We calculated band gap and effective electron mass for 12 crystals that contain nitrogen with r2SCAN in the unnamed code, and the results are collected in the table below. The geometries were taken as relaxed with PBEsol, a different method from the one used for these results. The average atomic mass needs no calculation of this kind, since the formula fixes it.

| crystal | structure | mean atomic mass (u) | band gap (eV) | electron mass (mₑ) |
|---|---|---|---|---|
| ScAl3Ga2N6 | Cm | 29 | 3.6 | 0.459 |
| Si3Ge3N8 | C2 | 30 | 3.5 | 0.364 |
| Ge3N4 | P31c | 39 | 2.7 | 0.256 |
| Si2Ge3SnN8 | Pm | 36 | 2.7 | 0.314 |
| ZrSi2N4 | R3m | 29 | 2.6 | 0.854 |
| B2PN | Cm | 17 | 2.2 | 0.393 |
| SiGe4SnN8 | R3m | 39 | 2.0 | 0.420 |
| YAl4Ga4InN10 | Pm | 37 | 1.7 | 0.340 |
| Sc3AlInN5 | Cm | 35 | 1.6 | 0.508 |
| AlGaInN3 | P3m1 | 42 | 1.2 | 0.163 |
| ScInN2 | P3m1 | 47 | 1.2 | 0.218 |
| ZrSn2N4 | Pm | 55 | 1.1 | 0.259 |

Of all the crystals listed, ZrSi2N4 has the largest effective electron mass (0.854 mₑ) and AlGaInN3 the smallest (0.163 mₑ). Sorting by effective electron mass mostly sorts by mean atomic mass in reverse: crystals with a larger effective electron mass generally show a lower mean atomic mass. Sc3AlInN5 goes against this: its effective electron mass is larger than that of B2PN (0.508 mₑ against 0.393 mₑ), yet its mean atomic mass is higher (35 u against 17 u). Close effective electron mass values do not guarantee close mean atomic mass values. Ge3N4 and ZrSn2N4 sit at 0.256 mₑ and 0.259 mₑ for effective electron mass, but at 39 u and 55 u for mean atomic mass.